We begin with a table of 13 crystals that contain silicon and their volumes per atom. The values come from calculations with r2SCAN, carried out in VASP 6.6.1. The mean atomic mass in the table is not a result of the calculations. It follows directly from the formula.

| crystal | volume per atom (Å³) | mean atomic mass (u) |
|---|---|---|
| SiGeSn2 (R3m) | 28.088 | 84.5 |
| LaSi2 (P4_332) | 22.209 | 65.0 |
| Ti3TaSi2Ge2 (Pmmm) | 15.556 | 65.7 |
| NiPt3Si4 (Cm) | 14.303 | 94.5 |
| Ta2MoSi6 (I4/mmm) | 14.131 | 69.6 |
| SiGe5SnC5 (Pm) | 14.061 | 47.5 |
| Ni2Ir5Si2Ge2 (P3m1) | 13.960 | 116.4 |
| Ti2WSi6 (C222) | 13.713 | 49.8 |
| TiTaV2Si8 (C222) | 13.404 | 46.3 |
| V4MoSi3 (I4/mcm) | 13.254 | 48.0 |
| Fe3Co4Ni2Si3 (P-3m1) | 11.015 | 50.4 |
| HfWSi2O8 (Imm2) | 9.767 | 45.5 |
| Si2GeO6 (Cm) | 8.675 | 25.0 |

There is a tendency in the table for the volume per atom to be larger where the mean atomic mass is higher. We should not read too much into this tendency. For Ni2Ir5Si2Ge2 the mean atomic mass is 116.4 u and for LaSi2 it is 65.0 u, so Ni2Ir5Si2Ge2 has the higher mean atomic mass. Its volume per atom, however, is smaller, at 13.960 Å³ against 22.209 Å³. The volume per atom ranges from 8.675 Å³ for Si2GeO6 to 28.088 Å³ for SiGeSn2.